Values of minimum optical phonon frequency and Young's modulus for crystals of three elements

The following 14 crystals of three elements are shown with minimum optical phonon frequency and Young's modulus. The calculations used MACE-MPA-0 and were run in MACE 0.3.16.

```
crystal    structure  min. optical phonon at Γ (cm⁻¹)  Young's modulus (GPa)
Hf2Al3Pd        R-3m                            94.34                    202
Cu5AgSn2          Pm                            45.62                     75
Sc6TiTe2       P-62m                            72.22                     63
MoSO6         P4/mmm                          -565.55                    305
AlGa2P3        I-4m2                            91.12                    109
LaSi2Ge2       P-3m1                            67.24                     42
Nb2As3P         C2/m                            68.98                    191
Ga3As2P         P3m1                            58.57                     97
Sc2AlCo       P4/mmm                           142.48                    123
TaMoB4          Pmmm                            71.80                    462
AlTlNi2       P4/mmm                            22.90                    110
Ti2CuRh       P4/mmm                            96.86                     72
Pt4Se3S5          Cm                            84.20                     60
Ti2Co7Mo4        R3m                            77.63                    209
```

Sc2AlCo has the highest minimum optical phonon frequency in the table, 142.48 cm⁻¹. MoSO6 has the lowest minimum optical phonon frequency, -565.55 cm⁻¹. Knowing the Young's modulus of a crystal here says little about its minimum optical phonon frequency. A negative entry in this table is an imaginary frequency. Such a frequency shows that this form of the structure is not stable.